## Computed net spin moment per atom and work function of films with (001) faces that contain cobalt

For 13 films with (001) faces that contain cobalt, the net spin moment per atom and work function listed in the table are results of calculations carried out with VASP at the PBE level.

```
crystal            crystal structure                     film  net moment per atom (μB)  work function (eV)
Co5Cu2(001)                        –  12 Å, Cu at the surface                     1.169                4.58
Co(001)                          fcc                   15.8 Å                     1.681                4.59
Co5Ru(001)                      P2/m                   12.4 Å                     1.470                4.95
Ga3CoPt2(001)                      –   8 Å, Co at the surface                     0.174                4.67
CoPd(001)                      Fd-3m                    5.6 Å                     1.130                4.75
AlCo2Ni2Pt(001)                    –  13 Å, Al at the surface                     0.744                4.72
Fe2CoNi(001)                    Cmcm                    8.2 Å                     2.014                4.71
AlCo2Cu2(001)                 I4/mmm                   14.6 Å                     0.279                4.46
Al6Co2Cu4Pt3(001)                  –  13 Å, Co at the surface                     0.119                4.18
Fe5Co2(001)                        –  10 Å, Co at the surface                     2.280                4.09
FeCo4(001)                      Immm                   12.6 Å                     1.866                4.44
Fe4Co(001)                    I4/mmm                    7.1 Å                     2.552                3.82
FeCoNi(001)                     P2/m                    6.1 Å                     1.714                4.92
```

The net spin moments per atom do not follow the work functions in any recognisable way across these crystals. The work function spans the range from 3.82 eV for Fe4Co(001) to 4.95 eV for Co5Ru(001). Although the work functions of AlCo2Cu2(001) (4.46 eV) and FeCo4(001) (4.44 eV) are almost equal, their net spin moments per atom differ markedly, at 0.279 μB and 1.866 μB.